### Data on crystals of space group C2: formation energies

The following data cover 10 crystals of space group C2. Their formation energies were calculated with PBE, using GPAW 26.7.0. The column of mean atomic mass follows directly from each formula rather than from the calculations.

```json
[
  {"crystal": "PdPtF8", "formation energy (eV/atom)": -1.2128, "mean atomic mass (u)": 45.35},
  {"crystal": "Na2BiSbO4", "formation energy (eV/atom)": -1.4209, "mean atomic mass (u)": 55.09},
  {"crystal": "Cu6TeSCl2", "formation energy (eV/atom)": -0.1481, "mean atomic mass (u)": 61.18},
  {"crystal": "HfCoNiSi2", "formation energy (eV/atom)": -0.7378, "mean atomic mass (u)": 70.46},
  {"crystal": "Nb4As3P", "formation energy (eV/atom)": -0.7748, "mean atomic mass (u)": 78.42},
  {"crystal": "InAgTeS", "formation energy (eV/atom)": -0.3375, "mean atomic mass (u)": 95.59},
  {"crystal": "Ta4As3P", "formation energy (eV/atom)": -0.6349, "mean atomic mass (u)": 122.44},
  {"crystal": "Pb6Te3Se2S", "formation energy (eV/atom)": -0.4574, "mean atomic mass (u)": 151.33},
  {"crystal": "Cu3Au7", "formation energy (eV/atom)": 0.0141, "mean atomic mass (u)": 156.94},
  {"crystal": "In2Au3Pb", "formation energy (eV/atom)": -0.0731, "mean atomic mass (u)": 171.29}
]
```

Crystals with a higher formation energy tend to have a higher mean atomic mass as well. Cu6TeSCl2 is an exception: its formation energy is higher than that of Ta4As3P (-0.1481 eV/atom against -0.6349 eV/atom), yet its mean atomic mass is lower (61.18 u against 122.44 u).